Calculated values of band gaps across crystals of three elements

For 9 crystals of three elements, we calculated the band gaps with GLLB-SC, using GPAW, and the results are collected in the table below. Before these calculations, the structures had been relaxed with r2SCAN. The mean atomic mass listed here is fixed by the formula and is therefore not an outcome of the calculations.

\begin{tabular}{lrr}
\hline
crystal & mean atomic mass (u) & band gap (eV) \\
\hline
Al3InN4 (Amm2) & 31.47 & 3.41 \\
Ge2SiN4 (P2\_1/m) & 32.77 & 4.70 \\
CuRhO2 (R-3m) & 49.61 & 1.67 \\
AlAgS2 (R-3m) & 49.74 & 2.98 \\
Si2PbC3 (P6\_3mc) & 49.90 & 1.23 \\
Bi2TeO6 (Cmce) & 71.28 & 2.73 \\
Zn4Te3Se (I-42m) & 90.41 & 1.93 \\
BaSrGe (half-Heusler) & 99.19 & 0.80 \\
Sr2AuSb (Heusler) & 123.49 & 1.52 \\
\hline
\end{tabular}

Among these crystals, Ge2SiN4 has the largest band gap at 4.70 eV, while BaSrGe has the smallest at 0.80 eV. Crystals with a higher mean atomic mass tend to have a smaller band gap. An exception is Bi2TeO6: its mean atomic mass is higher than that of CuRhO2 (71.28 u against 49.61 u), yet its band gap is larger (2.73 eV against 1.67 eV). AlAgS2 and Si2PbC3 have nearly the same mean atomic mass (49.74 u and 49.90 u), but their band gap differs clearly, at 2.98 eV and 1.23 eV.